### Mean nearest-neighbour distance and formation energy of crystals of space group P4mm

For 19 crystals of space group P4mm, the mean nearest-neighbour distance and formation energy given here were calculated with PBEsol, using VASP.

```
crystal      mean nearest-neighbour distance (Å)  formation energy (eV/atom)
LiYZn4Ge4                                 2.5696                      -0.229
Nb3Mo3CN5                                 2.1513                      -0.755
Ti3Ta2CuRh4                               2.6753                      -0.493
Ni3PdPt2Si6                               2.3466                      -0.564
NaLiFe2As2                                2.4816                      -0.376
TiTaNbCo9                                 2.5070                      -0.262
Zn2Ni2BiAs                                2.5610                      -0.061
Re3Pb                                     2.5896                       0.990
Mn2Ni3Pt3                                 2.5373                      -0.197
NaZr2BiO6                                 2.1031                      -2.637
TiCr2MoC2                                 1.9718                      -0.349
Mg2Tl3As3                                 2.9026                      -0.029
Ta3Nb3CN5                                 2.1858                      -1.094
Ta3SbO10                                  1.9042                      -2.348
HfSnPb2O6                                 2.1379                      -2.075
CrSO6                                     1.5520                      -1.058
NaLaTiSnO6                                2.0982                      -2.674
CoAg                                      2.5684                       0.314
Y2Zn2AuPt                                 2.8291                      -0.653
```

In general, a larger mean nearest-neighbour distance goes together with a higher formation energy in this set, although the relation is not strict. The tendency does not hold for Y2Zn2AuPt and Mn2Ni3Pt3. With a mean nearest-neighbour distance of 2.8291 Å, Y2Zn2AuPt exceeds Mn2Ni3Pt3 (2.5373 Å) in this respect, but its formation energy of -0.653 eV/atom is lower than that of Mn2Ni3Pt3, which is -0.197 eV/atom. Of all entries, the mean nearest-neighbour distance is largest for Mg2Tl3As3 and smallest for CrSO6, the values being 2.9026 Å and 1.5520 Å respectively.